**Computed effective electron mass and density across crystals that contain molybdenum**

Calculations with r2SCAN+D3(BJ) in the unnamed plane-wave code provided the effective electron mass and density of 10 crystals that contain molybdenum, which are summarized in the table below.

| crystal | electron mass (mₑ) | density (g/cm³) |
|---|---|---|
| WMoTe2S2 (Cm) | 0.54 | 7.5 |
| MoTeSe (R3m) | 0.59 | 7.4 |
| MoTeSe (P-6m2) | 0.65 | 7.3 |
| W3MoS8 (P-6m2) | 0.65 | 7.0 |
| Ba3MoO6 (C2/m) | 0.87 | 6.0 |
| Mo3TeSeS4 (Cm) | 0.64 | 5.8 |
| Mo2TeS3 (Pmn2_1) | 0.58 | 5.8 |
| NbReMoS6 (Cm) | 0.82 | 5.8 |
| CdMoTeO6 (P-42_1m) | 1.65 | 5.7 |
| Sr2CaMoO6 (I4/m) | 1.04 | 5.0 |

When the crystals are compared pairwise, the one with the larger effective electron mass mostly has the lower density. Not every pair follows the rule. For MoTeSe (P-6m2) the effective electron mass is 0.65 mₑ and for Mo2TeS3 it is 0.58 mₑ, yet the density of MoTeSe (P-6m2) (7.3 g/cm³) is higher than that of Mo2TeS3 (5.8 g/cm³). Although MoTeSe (P-6m2) and Mo3TeSeS4 are very close in effective electron mass, at 0.65 mₑ and 0.64 mₑ, their values of the density, 7.3 g/cm³ and 5.8 g/cm³, are clearly apart. Averaged over the 3 crystals that contain oxygen, the effective electron mass is 1.19 mₑ. For the remaining crystals the average is 0.64 mₑ. At the upper end of the effective electron mass column stands CdMoTeO6 with 1.65 mₑ. At the lower end stands WMoTe2S2 with 0.54 mₑ.